SIESTA 5.4.2 calculations with vdW-DF provided the electron affinity, band gap and ionisation energy of the 10 films with (010) faces in the table. Before these calculations, the structures had been relaxed with PBEsol.

| crystal | crystal structure | film | electron affinity (eV) | band gap (eV) | ionisation energy (eV) |
|---|---|---|---|---|---|
| SiGe3H(010) | – | 13 Å, H-capped, H at the surface | 4.0 | 0.52 | 4.486 |
| Al2CdSnSb4(010) | Cm | 4.5 Å | 3.9 | 1.00 | 4.856 |
| AlGaSe3(010) | Cm | 3.8 Å | 4.0 | 1.01 | 5.016 |
| AlGa3SbAs3(010) | Cm | 4.1 Å | 3.5 | 1.63 | 5.104 |
| SiGe3Br(010) | – | 13 Å, H-capped, Br at the surface | 4.9 | 0.37 | 5.257 |
| Ta2O5(010) | Pmmn | 19.5 Å | 4.5 | 0.94 | 5.429 |
| SiGe3Cl(010) | – | 13 Å, H-capped, Cl at the surface | 5.4 | 0.41 | 5.813 |
| Al3GaS6(010) | Cm | 5.4 Å | 4.0 | 1.80 | 5.852 |
| YVPb2O6(010) | Amm2 | 9.3 Å | 3.6 | 2.43 | 6.024 |
| SiGe3F(010) | – | 13 Å, H-capped, F at the surface | 6.8 | 0.36 | 7.136 |

Crystals with a larger band gap generally have a smaller electron affinity. Al3GaS6(010) and Al2CdSnSb4(010) are one exception. Al3GaS6(010) has the larger band gap of the two, 1.80 eV compared with 1.00 eV, while its electron affinity, 4.0 eV, is larger than that of Al2CdSnSb4(010), 3.9 eV. Of the crystals listed, SiGe3F(010) has the largest electron affinity (6.8 eV) and AlGa3SbAs3(010) the smallest (3.5 eV).